## Crystals of space group P3m1 compared by elastic constant C33, formation energy, elastic constant C44 and longitudinal speed of sound

This table gives elastic constant C33, formation energy, elastic constant C44 and longitudinal speed of sound for 18 crystals of space group P3m1. None of these values are measured. They come from MACE-MPA-0 calculations carried out in MACE 0.3.16.

| crystal | C33 (GPa) | formation energy (eV/atom) | C44 (GPa) | longitudinal speed of sound (km/s) |
|---|---|---|---|---|
| Mg4Si3SnN8 | 236.89 | −0.755 | 43.55 | 7.3 |
| TaW2Mo3C6 | 768.34 | −0.126 | 125.13 | 7.2 |
| VWCN | 630.25 | −0.359 | 104.55 | 6.8 |
| CoRhRu | 475.43 | 0.129 | 126.67 | 6.5 |
| ZnBeS2 | 183.52 | −0.885 | 32.15 | 6.3 |
| CrCoAsP | 192.96 | −0.328 | 123.41 | 5.3 |
| Zn5BeTeS5 | 127.26 | −0.746 | 25.80 | 5.1 |
| GaInP2 | 129.14 | −0.293 | 28.80 | 5.1 |
| NiCuIr | 368.69 | 0.066 | 78.00 | 5.0 |
| BeCdSeS | 147.18 | −0.582 | 24.54 | 4.4 |
| InCoNi | 214.68 | 0.357 | 53.52 | 4.2 |
| EuZn2AsP | 97.94 | −0.717 | 28.31 | 4.1 |
| ZnHgS2 | 110.32 | −0.439 | 18.42 | 3.8 |
| Mn3CdSe4 | 57.33 | −0.471 | 12.01 | 3.7 |
| Cd6TeSe4S | 69.13 | −0.601 | 11.67 | 3.3 |
| CuPdSnBi | 117.09 | −0.190 | 29.45 | 3.2 |
| Ga2BiAs | 78.61 | −0.099 | 15.66 | 3.2 |
| Hg3Te2Se | 66.00 | −0.190 | 12.22 | 2.8 |

Crystals with a higher elastic constant C33 mostly have a higher elastic constant C44 as well, though this is a tendency and not a strict rule. BeCdSeS and CuPdSnBi go against this trend. BeCdSeS has the higher elastic constant C33 of the two (147.18 GPa against 117.09 GPa), yet its elastic constant C44 (24.54 GPa) is lower than that of CuPdSnBi (29.45 GPa). Of the crystals in the table, 3 contain cobalt. Their mean elastic constant C44 is 101.20 GPa, while the others average 39.35 GPa.